This table holds calculated formation energy and mean nearest-neighbour distance for 6 crystals that contain antimony. The calculations used SevenNet-l3i5 and were run in SevenNet.

| crystal | structure | formation energy (eV/atom) | mean nearest-neighbour distance (Å) |
|---|---|---|---|
| CuAg2Sb | Pmm2 | 0.084 | 2.8529 |
| Ga3Sb2As | I-4m2 | −0.186 | 2.5923 |
| Al3Ga2Sb2As3 | R3m | −0.301 | 2.5242 |
| Sr3LiSbO6 | R-3c | −2.402 | 2.1742 |
| AgSbO3 | R-3c | −0.891 | 2.0905 |
| Sb3N5 | Cmcm | 0.621 | 2.0730 |

The largest mean nearest-neighbour distance in the table belongs to CuAg2Sb (2.8529 Å), the smallest to Sb3N5 (2.0730 Å). Across the table, the formation energy and the mean nearest-neighbour distance vary without a clear pattern between them.